**Computed electron affinity, ionisation energy and band gap of films that contain carbon**

Calculations with PBE0@PBE, performed in GPAW 26.7.0, yield the electron affinity, ionisation energy and band gap of the 9 films that contain carbon listed below. The crystal structures had previously been relaxed with PBEsol.

\begin{tabular}{lrrrrr}
\hline
crystal & crystal structure & film & electron affinity (eV) & ionisation energy (eV) & band gap (eV) \\
\hline
SiCO4(110) & C222\_1 & 13.3 Å & 4.484 & 10.44 & 6.0 \\
Rb4PdPtC4(11-20) & P-3m1 & 5.3 Å & 0.432 & 2.55 & 2.1 \\
RbC2N3(100) & – & 9 Å, N at the surface & 0.999 & 7.40 & 6.4 \\
Li2CO3(001) & C2/c & 11.2 Å & 0.354 & 7.97 & 7.6 \\
CO2(0001) & P3\_121 & 7.7 Å & 2.604 & 11.03 & 8.4 \\
RbPC2N2(100) & – & 9 Å, P at the surface & 1.527 & 6.06 & 4.5 \\
ZrSiC2(11-20) & P6\_3mc & 8.2 Å & 2.053 & 4.38 & 2.3 \\
BaCSNCl(010) & P2\_1/m & 9.2 Å & 0.810 & 6.76 & 6.0 \\
RbAsC2N2(100) & – & 9 Å, As at the surface & 1.585 & 5.47 & 3.9 \\
\hline
\end{tabular}

Of all crystals listed, CO2(0001) has the highest ionisation energy (11.03 eV) and Rb4PdPtC4(11-20) the lowest (2.55 eV). A higher ionisation energy goes, as a rule, with a larger band gap.

The tendency does not hold for SiCO4(110) and RbC2N3(100). With an ionisation energy of 10.44 eV, SiCO4(110) exceeds RbC2N3(100) (7.40 eV), but the band gap of SiCO4(110), 6.0 eV, is smaller than that of RbC2N3(100), 6.4 eV. The mean ionisation energy is 9.81 eV over the 3 crystals that contain oxygen and 5.44 eV over the remaining ones.